Using the unnamed code and r2SCAN, the mean nearest-neighbour distance and surface energy were calculated for 17 films that contain iridium, as listed in the table below.

<table>
<tr><th>crystal</th><th>crystal structure</th><th>film</th><th>mean nearest-neighbour distance (Å)</th><th>surface energy (J/m²)</th></tr>
<tr><td>Ir3W(10-11)</td><td>P6_3/mmc</td><td>9.7 Å</td><td>2.63</td><td>3.46</td></tr>
<tr><td>ZnAlIr4B4(110)</td><td>C2/m</td><td>11.3 Å</td><td>2.17</td><td>2.51</td></tr>
<tr><td>Al2CoIr(110)</td><td>Heusler</td><td>4.1 Å</td><td>2.50</td><td>2.41</td></tr>
<tr><td>IrO2(001)</td><td>Pa-3</td><td>9.7 Å</td><td>1.95</td><td>2.13</td></tr>
<tr><td>Ti3In3Ir2(10-10)</td><td>P-62m</td><td>6.3 Å</td><td>2.60</td><td>1.94</td></tr>
<tr><td>TiIr2WO8(010)</td><td>Immm</td><td>9.7 Å</td><td>1.92</td><td>1.76</td></tr>
<tr><td>Cu5Ir(100)</td><td>C2/m</td><td>6.3 Å</td><td>2.54</td><td>1.75</td></tr>
<tr><td>Sc2PtIr(110)</td><td>P4/mmm</td><td>6.8 Å</td><td>2.73</td><td>1.61</td></tr>
<tr><td>NiPd2IrGe2(010)</td><td>P2_1/m</td><td>3.8 Å</td><td>2.43</td><td>1.61</td></tr>
<tr><td>Al6Cu3Ir(11-20)</td><td>P3m1</td><td>4.1 Å</td><td>2.46</td><td>1.47</td></tr>
<tr><td>Au2PtIr(11-20)</td><td>P-6m2</td><td>6.9 Å</td><td>2.62</td><td>1.45</td></tr>
<tr><td>IrGeP(110)</td><td>Pmn2_1</td><td>10.1 Å</td><td>2.33</td><td>1.38</td></tr>
<tr><td>In2Ir(110)</td><td>antifluorite</td><td>6.7 Å</td><td>2.71</td><td>1.10</td></tr>
<tr><td>LaIrGe3(100)</td><td>I4mm</td><td>8.9 Å</td><td>2.58</td><td>1.06</td></tr>
<tr><td>TiIrO4(010)</td><td>Cmmm</td><td>6.4 Å</td><td>1.90</td><td>1.03</td></tr>
<tr><td>BaIrGe(100)</td><td>P4/nmm</td><td>4.2 Å</td><td>2.62</td><td>0.85</td></tr>
<tr><td>Ba2IrO4(001)</td><td>I4/mmm</td><td>6.5 Å</td><td>2.24</td><td>0.49</td></tr>
</table>

Ir3W(10-11) has the highest surface energy in the table, at 3.46 J/m², and Ba2IrO4(001) the lowest, at 0.49 J/m². No clear link between the surface energy and the mean nearest-neighbour distance shows up in these results. Although the surface energy is almost the same for TiIr2WO8(010) and Cu5Ir(100), at 1.76 J/m² and 1.75 J/m², the mean nearest-neighbour distance differs clearly: 1.92 Å against 2.54 Å.